For this table we calculated the density and mean nearest-neighbour distance of 11 crystals of space group P-43m, using LAK as implemented in VASP. The mean atomic mass column needs no calculation of its own, since the formula fixes it.

```
crystal  density (g/cm³)  mean atomic mass (u)  mean nearest-neighbour distance (Å)
GaAl3N4            3.969                 25.84                                1.907
Al3AsN4            3.716                 26.49                                1.951
Be4SeS3            2.857                 26.40                                2.143
Al3BP4             2.438                 26.96                                2.185
Ga4Sb3N            5.467                 82.27                                2.339
Al4AsP3            2.673                 34.47                                2.398
Al4As3P            3.310                 45.46                                2.433
Ga4As3P            4.784                 66.83                                2.449
In4Sb3N            5.608                104.82                                2.529
Ga4Sb3P            4.989                 84.39                                2.560
In4As3P            5.101                 89.38                                2.637
```

Of all entries, GaAl3N4 has the smallest mean nearest-neighbour distance and In4As3P the largest, at 1.907 Å and 2.637 Å respectively. Looking at mean atomic mass and mean nearest-neighbour distance side by side, most crystals with a higher mean atomic mass also show a larger mean nearest-neighbour distance. The trend does not hold for Ga4Sb3N and Al4As3P. Ga4Sb3N has a higher mean atomic mass than Al4As3P (82.27 u and 45.46 u). Its mean nearest-neighbour distance of 2.339 Å is still smaller than the 2.433 Å of Al4As3P.